PET-MAD-S 1.6 calculations in UPET supplied the mean nearest-neighbour distance and maximum zone-centre phonon frequency without LO shift of the 8 crystals that contain carbon in the following table.

<table>
<tr><th>crystal</th><th>structure</th><th>mean nearest-neighbour distance (Å)</th><th>max. phonon at Γ, no LO shift (cm⁻¹)</th></tr>
<tr><td>Nb2CN</td><td>R-3m</td><td>2.21</td><td>613.9</td></tr>
<tr><td>SrYIr4C4</td><td>F222</td><td>2.16</td><td>756.1</td></tr>
<tr><td>GePb3C4</td><td>R3m</td><td>2.11</td><td>835.0</td></tr>
<tr><td>TiVWC</td><td>R3m</td><td>2.28</td><td>680.1</td></tr>
<tr><td>Na6CS</td><td>P-6m2</td><td>2.64</td><td>332.5</td></tr>
<tr><td>TaSi3Ge3C</td><td>Cm</td><td>2.12</td><td>690.2</td></tr>
<tr><td>Al4SnC2</td><td>R3m</td><td>2.15</td><td>820.4</td></tr>
<tr><td>TiMo3CN3</td><td>P3m1</td><td>2.15</td><td>611.1</td></tr>
</table>

GePb3C4 shows the highest maximum zone-centre phonon frequency without LO shift in the table (835.0 cm⁻¹), Na6CS the lowest (332.5 cm⁻¹). The mean nearest-neighbour distance and the maximum zone-centre phonon frequency without LO shift broadly run against each other: crystals whose mean nearest-neighbour distance is larger mostly have a lower maximum zone-centre phonon frequency without LO shift. The tendency fails for TiVWC relative to TiMo3CN3: the mean nearest-neighbour distance is larger for TiVWC (2.28 Å, as against 2.15 Å), whereas the maximum zone-centre phonon frequency without LO shift is higher (680.1 cm⁻¹, as against 611.1 cm⁻¹). Calculations such as these leave open whether all of the crystals can be produced. Some exist only on paper.